## Table of Poisson's ratio and elastic constant C44 for crystals that contain chlorine

The table lists Poisson's ratio and elastic constant C44 for 8 crystals that contain chlorine. All values were calculated at the PBE level with ABINIT.

| crystal | Poisson's ratio | C44 (GPa) |
|---|---|---|
| TlCl (rock salt) | 0.33 | 4 |
| Cs2HfCl6 (Fm-3m) | 0.29 | 5 |
| KCl (rock salt) | 0.26 | 7 |
| CsKICl (R3m) | 0.29 | 8 |
| Li6BrClO2 (P4/mmm) | 0.21 | 45 |
| NaCl (rock salt) | 0.25 | 12 |
| CsRbICl (P4mm) | 0.29 | 3 |
| LiCl (rock salt) | 0.24 | 25 |

- Of all entries, Li6BrClO2 has the highest elastic constant C44, at 45 GPa, and CsRbICl the lowest, at 3 GPa.
- In most cases, the higher the Poisson's ratio, the lower the elastic constant C44.
- TlCl departs from the tendency relative to CsRbICl: Poisson's ratio 0.33 against 0.29, elastic constant C44 4 GPa against 3 GPa. Its elastic constant C44 is thus higher although its Poisson's ratio is higher.
- For the 3 entries that contain caesium, the mean elastic constant C44 is 5 GPa. It is 19 GPa for all other entries.
- Elastic constant C44 decreases at every step down the group in the series LiCl 25 GPa, NaCl 12 GPa, KCl 7 GPa.